### Crystals that contain boron compared by effective hole masses

This table covers 15 crystals that contain boron. Its columns hold the effective hole masses, which we obtain from r2SCAN calculations in the unnamed plane-wave code. The column of mean atomic mass needs no calculation. We read it off the formula.

```
crystal                mean atomic mass (u)  hole mass (mₑ)
SiBPN4 (R3)                              18           1.158
Sc3Al3Ga3In2BN12 (P3)                    35           0.781
Sc3Al3GaIn4BN12 (P3)                     38           0.756
B3PC6N2 (P1)                             14           0.359
B2PN (Pmn2_1)                            17           0.349
GaIn2BN4 (Pm)                            46           0.343
B7Sb2As2P3 (R3m)                         40           0.332
AlIn4BN6 (P3m1)                          48           0.306
AlB2SbP2 (P3m1)                          39           0.277
AlGaInBP4 (Pm)                           43           0.272
Al2B4Sb2AsP3 (Cm)                        42           0.271
GaAg2BTe4 (I-4)                         101           0.232
In5BP6 (Cm)                              64           0.206
GaB2SbAs2 (P3m1)                         60           0.177
In3BN4 (P3m1)                            51           0.172
```

On the whole, the crystals with the higher mean atomic mass have the smaller effective hole mass. GaIn2BN4 and AlB2SbP2 break the tendency. The mean atomic mass is higher for GaIn2BN4 (46 u, against 39 u), while the effective hole mass is larger for GaIn2BN4 (0.343 mₑ, against 0.277 mₑ). Compare also AlIn4BN6 and Al2B4Sb2AsP3: the mean atomic mass is 48 u for AlIn4BN6 and 42 u for Al2B4Sb2AsP3, so AlIn4BN6 has the higher mean atomic mass. The effective hole mass, however, is larger for AlIn4BN6 (0.306 mₑ) than for Al2B4Sb2AsP3 (0.271 mₑ). The effective hole mass is largest for SiBPN4 and smallest for In3BN4: 1.158 mₑ against 0.172 mₑ.